# Results for crystals that contain selenium: calculated effective hole masses

The table below lists the effective hole masses of 6 crystals that contain selenium, calculated with RPBE in GPAW. The calculations were performed on structures that had been relaxed with PBE+D3(BJ) beforehand. The mean atomic mass given in the table is not a calculated quantity. It follows directly from the chemical formula.

```
crystal         mean atomic mass (u)  hole mass (mₑ)
In4Te2SeS (Pm)                103.19           0.161
MoTeSe (P-3m1)                100.84           1.001
WSeS (R3m)                     98.29           0.699
In4TeSe2S (Pm)                 97.11           0.176
HfSeS (C2/m)                   96.51           0.291
In4Se3S (Pm)                   91.03           0.187
```

Within this set, the mean atomic mass offers no reliable guide to the effective hole mass.